We consider 15 crystals of space group P3m1. Their mean nearest-neighbour distance and density were calculated at the WC level with SIESTA and are listed in the table. The mean atomic mass in the table is not a result of the calculations but follows directly from the formula. Whether each of these crystals can actually be made is not shown by such calculations. Some of them are known only on paper.

```
crystal      mean atomic mass (u)  mean nearest-neighbour distance (Å)  density (g/cm³)
MgPbTeSe                   109.52                                2.779            5.263
In2NiCu2Au                 102.07                                2.639           11.077
GaIn2SbAs2                  95.16                                2.627            5.473
Cu7Ag2Sn2Bi                 92.25                                2.653            9.810
Ga5InSb3As3                 87.79                                2.555            5.402
InCu7Ag2Sn2                 84.40                                2.631            9.385
GaIn2SbP2                   80.51                                2.556            4.972
LuCuS2                      75.66                                2.368            6.647
GaIn2SbN2                   74.86                                2.196            6.571
Mg3Cd3Se5S                  69.76                                2.565            4.354
Ga3As2N                     62.17                                2.220            5.378
Mg3ZnSe4                    56.77                                2.537            3.662
Si11Pb                      43.01                                2.384            3.297
InAlN2                      42.45                                1.962            5.396
ScAlN2                      24.99                                1.948            3.366
```

The mean atomic mass and the mean nearest-neighbour distance broadly rise together: a higher mean atomic mass usually goes with a larger mean nearest-neighbour distance. GaIn2SbN2 runs against this trend. Its mean atomic mass is higher than that of Mg3ZnSe4 (74.86 u against 56.77 u), yet its mean nearest-neighbour distance is smaller (2.196 Å against 2.537 Å).